In this exercise we work with 15 crystals that contain platinum, whose maximum atomic spin moments were computed at the PW91 level in FLEUR. The crystal structures used here had previously been relaxed with PBEsol. The mean atomic mass is not a calculated result: it follows directly from the formula.

```
crystal           structure  mean atomic mass (u)  max. spin moment of an atom (μB)
MnPt3            Cu3Au type                 160.0                              3.77
MnPtSn         half-Heusler                 122.9                              3.62
MnFeNi5Pt              Amm2                  74.9                              3.28
FeNi4Pt3             I4/mmm                 109.5                              3.12
Mn3Ni2Pt3              P4mm                 108.4                              3.10
Fe2Ni3Pt3              P4mm                 109.1                              3.02
FeCo4Pt3             I4/mmm                 109.6                              2.94
Fe2CoPt2Ir3            Pmm2                 142.2                              2.87
Fe6CoPt                Amm2                  73.6                              2.74
Fe2NiPt                R-3m                  91.4                              2.73
Fe6CoPt              P4/mmm                  73.6                              2.72
Fe2CoPt                Pmm2                  91.4                              2.72
CoNi2Pt                P2/m                  92.8                              1.74
Co3Cu4Pt               P3m1                  78.3                              1.68
Co2NiPtSi2Ge2          Pmm2                  71.6                              0.48
```

The maximum atomic spin moment ranges from 0.48 μB for Co2NiPtSi2Ge2 up to 3.77 μB for MnPt3. Next, set mean atomic mass against maximum atomic spin moment. On the whole, the crystals with a higher mean atomic mass are those with a larger maximum atomic spin moment.

Fe2CoPt2Ir3 runs against this trend. Its mean atomic mass is higher than that of MnFeNi5Pt (142.2 u against 74.9 u), yet its maximum atomic spin moment is smaller (2.87 μB against 3.28 μB). Among the crystals, 4 contain manganese. Their mean maximum atomic spin moment is 3.44 μB, while that of the others is 2.43 μB.